Calculated band gaps for crystals that contain hafnium

Using FLEUR MaX-R8.1 with WC, we obtained the band gaps of 9 crystals that contain hafnium, listed in the table below. The crystal structures had been relaxed with HSE06 before these calculations. The mean atomic mass listed here is derived from the formula rather than calculated. Calculations with WC usually underestimate band gaps relative to measurement.

```
crystal	structure	band gap (eV)	mean atomic mass (u)
Ca3Zr2HfN6	C2/m	0.4	47.1
La2MgHfO6	R-3	4.3	57.7
SrHfO3	I4/mcm	4.1	62.8
Ca3ZrHf2N6	C2/m	0.4	54.4
CaHfN2	R-3m	0.4	61.6
Sr2ZrHfO6	I4/m	3.8	54.1
Ba2HfTiO6	P4/mmm	1.9	59.7
Mg2HfTiO6	R3	3.8	37.1
MgHfO3	R-3	5.0	50.2
```

Ca3ZrHf2N6 and Sr2ZrHfO6 nearly match in mean atomic mass (54.4 u and 54.1 u). In band gap they are clearly apart, with 0.4 eV for Ca3ZrHf2N6 and 3.8 eV for Sr2ZrHfO6. The mean atomic mass and the band gap show no clear relation in this table. The 3 crystals that contain calcium have a mean band gap of 0.4 eV, the others one of 3.8 eV.